Crystals of four elements: Debye temperature and volume per atom

This section reports calculated Debye temperature and volume per atom for 11 crystals of four elements. All values come from rigid-ion Morse calculations carried out in LAMMPS 22 Jul 2025.

\begin{tabular}{lrrr}
\hline
crystal & structure & elastic Debye temperature (K) & volume per atom (Å³) \\
\hline
Zr2TiSiO8 & C2/m & 747.4 & 11.05 \\
Ca2TiSnO6 & P4/mmm & 662.5 & 12.19 \\
Ni4SiGeO8 & F-43m & 647.9 & 9.82 \\
Ca2ZrTiO6 & P4mm & 635.9 & 12.75 \\
MgCr4NiO8 & F-43m & 600.4 & 10.53 \\
Ba3Zr2SnO9 & P4/mmm & 532.9 & 14.55 \\
Ba3ZrSn2O9 & Cmmm & 509.9 & 14.29 \\
BaSrTiO4 & I4mm & 408.6 & 14.61 \\
SrCoGe2O6 & C2/c & 398.3 & 13.10 \\
Ba3SrSn2O8 & Amm2 & 367.7 & 16.05 \\
BaSrZn2O4 & Amm2 & 348.0 & 14.73 \\
\hline
\end{tabular}

At 747.4 K, the Debye temperature of Zr2TiSiO8 exceeds that of every other entry, and at 348.0 K, the Debye temperature of BaSrZn2O4 is below all the rest. The Debye temperature and the volume per atom broadly move in opposite directions: entries whose Debye temperature is higher mostly have a volume per atom that is smaller. One departure from the trend involves Zr2TiSiO8 and Ni4SiGeO8. The Debye temperature is 747.4 K for Zr2TiSiO8 and 647.9 K for Ni4SiGeO8, whereas the volume per atom is 11.05 Å³ and 9.82 Å³ respectively, so the volume per atom of Zr2TiSiO8 is larger despite its higher Debye temperature. If the table is divided according to whether the crystals contain strontium, the 4 that do have a mean Debye temperature of 380.6 K and the rest 619.6 K.